The values in this table are minimum direct gap, electron affinity and ionisation energy for 18 films with (11-20) faces, calculated in GPAW at the WC level. The atomic positions and cell shapes were taken from a prior PBE relaxation.

| crystal | crystal structure | film | minimum direct gap (eV) | electron affinity (eV) | ionisation energy (eV) |
|---|---|---|---|---|---|
| In2CS(11-20) | R3m | 5.8 Å | 0.4 | 4.3 | 4.705 |
| AlInBiSb(11-20) | R3m | 9.2 Å | 0.7 | 3.9 | 4.551 |
| SnPb2SeS2(11-20) | P3m1 | 6.4 Å | 0.8 | 3.8 | 4.347 |
| GeSn2Te2Se(11-20) | P3m1 | 6.5 Å | 0.9 | 4.0 | 4.675 |
| AlGaPN(11-20) | R3m | 7.1 Å | 0.9 | 4.5 | 5.426 |
| GaAuTeS(11-20) | R3m | 8.5 Å | 1.1 | 4.2 | 5.324 |
| Al3SbAs2(11-20) | P3m1 | 8.3 Å | 1.2 | 4.1 | 5.011 |
| Pb2TeS(11-20) | R-3m | 8.9 Å | 1.2 | 3.6 | 4.805 |
| GaInBiAs(11-20) | R3m | 4.5 Å | 1.3 | 3.8 | 4.781 |
| GaInSbAs(11-20) | R3m | 4.4 Å | 1.5 | 3.6 | 4.970 |
| Ga2SbAs(11-20) | R3m | 4.2 Å | 1.6 | 3.7 | 4.958 |
| AlBPN(11-20) | P3m1 | 9.5 Å | 1.6 | 3.5 | 5.079 |
| MgZnO2(11-20) | R3m | 9.8 Å | 1.9 | 3.8 | 5.627 |
| GaInAsN(11-20) | R3m | 3.8 Å | 2.0 | 3.5 | 5.321 |
| GaAlN2(11-20) | R3m | 6.3 Å | 2.1 | 3.8 | 5.817 |
| CsRbH2(11-20) | R-3m | 8.8 Å | 2.2 | 0.8 | 3.051 |
| LiNbO3(11-20) | R3c | 10.4 Å | 3.1 | 3.6 | 6.690 |
| Li2HfF6(11-20) | P-31m | 7.5 Å | 4.1 | 3.3 | 7.355 |

At the top end of the electron affinity column sits AlGaPN(11-20) with 4.5 eV. At the bottom end sits CsRbH2(11-20) with 0.8 eV. The minimum direct gap and the electron affinity broadly run in opposite directions here. A larger minimum direct gap usually means a smaller electron affinity, though not in every case. Al3SbAs2(11-20) goes against this. Its minimum direct gap is larger than that of SnPb2SeS2(11-20) (1.2 eV against 0.8 eV), yet its electron affinity is larger (4.1 eV against 3.8 eV).